Calculations with r2SCAN in the unnamed code provided the density of states near the Fermi level, change in volume per atom, substitution energy and distance to the site's neighbours of the 7 hafnium-doped crystals listed here.

| crystal | crystal structure | defect | DOS within 0.4 eV of the Fermi level (states/eV per atom) | change in volume (%) | substitution energy (eV) | mean distance to neighbours (Å) |
|---|---|---|---|---|---|---|
| TiPd3 | P6_3/mmc | Hf-doped, cell of 48 atoms | 0.446 | 0.62 | -0.766 | 2.7858 |
| Nb3Pt | Pm-3n | Hf-doped, cell of 32 atoms | 1.008 | 0.52 | -0.408 | 3.0264 |
| WMo2 | CdI2 type | Hf-doped, cell of 27 atoms | 0.488 | 0.90 | -0.323 | 2.7871 |
| ZrTiH2 | Pmmm | Hf-doped, cell of 32 atoms | 0.533 | 1.31 | -0.099 | 1.9877 |
| Zr3CN | R-3 | Hf-doped, cell of 30 atoms | 0.572 | -0.28 | 0.016 | 2.2799 |
| Ti2Sn | P6_3/mmc | Hf-doped, cell of 36 atoms | 0.765 | 0.70 | 0.027 | 3.0571 |
| V5Mo | P-3m1 | Hf-doped, cell of 36 atoms | 1.333 | 1.77 | 1.009 | 2.7270 |

The distance to the site's neighbours does not follow the change in volume per atom in any clear way here. Among these crystals, the distance to the site's neighbours is largest for Hf-doped Ti2Sn, at 3.0571 Å, and smallest for Hf-doped ZrTiH2, at 1.9877 Å. Defect energies are for neutral defects, with atoms exchanged against the pure elements.